**Calculated bulk modulus and Young's modulus across crystals that contain sulfur**

The table below collects the calculated bulk modulus and Young's modulus of 12 crystals that contain sulfur, obtained with PBE in VASP.

| crystal | structure | bulk modulus (GPa) | Young's modulus (GPa) |
|---|---|---|---|
| AlAuS2 | P6_3/mmc | 78 | 82.82 |
| Cd2SeS | P4/mmm | 66 | 79.40 |
| ZnSiS3 | R3c | 77 | 70.42 |
| Ca2ZrHfS6 | R3 | 67 | 69.48 |
| Hf3PtS8 | R-3m | 41 | 63.13 |
| ZnCd3SeS3 | R3m | 55 | 53.09 |
| Zn2Cd2Te2SeS | Pmm2 | 46 | 48.98 |
| Zn3Hg3Te2Se3S | P31m | 46 | 46.97 |
| Cd4Se3S | P-43m | 47 | 41.31 |
| Cd5Te2S3 | I-4m2 | 45 | 40.88 |
| Cd3TeSeS | P3m1 | 43 | 38.35 |
| Si2Te3S | C2 | 15 | 26.64 |

A higher bulk modulus is, for the most part, accompanied by a higher Young's modulus. For Cd4Se3S, the bulk modulus of 47 GPa exceeds the 41 GPa of Hf3PtS8, yet its Young's modulus is lower, 41.31 GPa against 63.13 GPa, contrary to the trend. Between Si2Te3S and AlAuS2 lies the full spread in bulk modulus, from 15 GPa to 78 GPa.